**Calculated surface energy and mean nearest-neighbour distance of films with (100) faces that contain oxygen**

The surface energy and mean nearest-neighbour distance of 13 films with (100) faces that contain oxygen are listed in the table below. All values were calculated at the SevenNet-l3i5 level with SevenNet.

```
crystal,crystal structure,film,surface energy (J/m²),mean nearest-neighbour distance (Å)
ThSeO(100),P4/nmm,8.0 Å,0.9,2.55
BaTa2O6(100),Pbam,9.1 Å,0.7,2.01
SiGeO4(100),P-42_1m,8.6 Å,0.9,1.78
TaInS2O2(100),Cmmm,13.5 Å,0.7,2.12
HfSnO4(100),Cmmm,6.7 Å,0.8,2.02
Ba2CaB2O6(100),C2/m,8.4 Å,0.7,1.73
Ga2O3(100),C2/m,18.2 Å,0.4,1.89
TiVO4(100),P-42_1m,4.6 Å,0.7,1.81
MgZnO2(100),Cmmm,11.6 Å,2.6,1.95
Ba2Sr2P2O(100),I4/mmm,4.8 Å,0.4,2.80
CoSb2O6(100),P4_2/mnm,9.3 Å,1.0,1.99
CdO(100),P4_2/mnm,12.2 Å,0.5,2.16
LaScO3(100),Pnma,11.5 Å,1.0,2.13
```

Within this set, the mean nearest-neighbour distance and the surface energy appear to be unrelated. Of all entries, Ba2Sr2P2O(100) shows the largest mean nearest-neighbour distance (2.80 Å) and Ba2CaB2O6(100) the smallest (1.73 Å).